The table lists the calculated minimum optical phonon frequency and density of 12 crystals that contain magnesium, obtained at the PBE level with SIESTA 5.4.2.

<table>
<tr><th>crystal</th><th>structure</th><th>min. optical phonon at Γ (cm⁻¹)</th><th>density (g/cm³)</th></tr>
<tr><td>MgPt2</td><td>cubic Laves</td><td>-35.6</td><td>13.04</td></tr>
<tr><td>MgTiNi2Bi2</td><td>R3m</td><td>72.3</td><td>8.50</td></tr>
<tr><td>Mg2PbN2</td><td>P-3m1</td><td>75.2</td><td>6.19</td></tr>
<tr><td>Mg2ZnCu3</td><td>R-3m</td><td>89.0</td><td>5.68</td></tr>
<tr><td>MgHgSe2</td><td>R3m</td><td>13.7</td><td>5.46</td></tr>
<tr><td>MgCd</td><td>Fd-3m</td><td>93.2</td><td>5.34</td></tr>
<tr><td>MgSiAs2</td><td>R-3m</td><td>120.5</td><td>4.28</td></tr>
<tr><td>Mg2ZnN2</td><td>P-3m1</td><td>98.0</td><td>4.01</td></tr>
<tr><td>LiMgSn</td><td>P6_3/mmc</td><td>-40.0</td><td>3.68</td></tr>
<tr><td>MgCuNF</td><td>P3m1</td><td>-80.9</td><td>3.56</td></tr>
<tr><td>MgFeF4</td><td>Cmmm</td><td>48.1</td><td>3.56</td></tr>
<tr><td>Mg4Te3Se</td><td>P-4m2</td><td>47.5</td><td>3.52</td></tr>
</table>

At one end of the range was MgSiAs2, with a minimum optical phonon frequency of 120.5 cm⁻¹. At the other was MgCuNF, with -80.9 cm⁻¹. No clear link between the density and the minimum optical phonon frequency emerged from these values.

The phonon table followed the usual practice of writing imaginary frequencies as negative numbers. Wherever one appeared, it indicated that the structure was not stable in this form.